## Crystals of space group Imm2 compared by mean nearest-neighbour distance, formation energy and effective electron mass

We calculated the mean nearest-neighbour distance, formation energy and effective electron mass of 8 crystals of space group Imm2 with PBEsol, running the calculations in VASP. The table gathers the results. The mean atomic mass was not calculated in the usual sense. You can get it from the formula alone.

\begin{tabular}{lrrrr}
\hline
crystal & mean nearest-neighbour distance (Å) & formation energy (eV/atom) & electron mass (mₑ) & mean atomic mass (u) \\
\hline
Sc2AlIn2N5 & 2.183 & -0.938 & 0.368 & 42 \\
Zn7SeS6 & 2.327 & -0.790 & 0.156 & 52 \\
Al7GaAs6P2 & 2.416 & -0.443 & 0.209 & 48 \\
Zn3SeS2 & 2.338 & -0.759 & 0.140 & 57 \\
Al3In2Sb5 & 2.695 & -0.090 & 0.045 & 92 \\
CaMg3CdO5 & 2.165 & -2.420 & 0.316 & 31 \\
CsK3Ag4O4 & 2.259 & -0.804 & 0.538 & 62 \\
CsRb5O6 & 2.151 & -1.094 & 0.645 & 55 \\
\hline
\end{tabular}

Scanning the mean nearest-neighbour distance column, you will find the largest value for Al3In2Sb5, at 2.695 Å, and the smallest for CsRb5O6, at 2.151 Å. Sort the rows by formation energy and the mean nearest-neighbour distance mostly climbs along with it, so a higher formation energy usually means a larger mean nearest-neighbour distance. The trend breaks for CsRb5O6 and CaMg3CdO5: CsRb5O6 has a higher formation energy (−1.094 eV/atom, against −2.420 eV/atom for CaMg3CdO5), but the mean nearest-neighbour distance of CsRb5O6 is smaller, at 2.151 Å against 2.165 Å.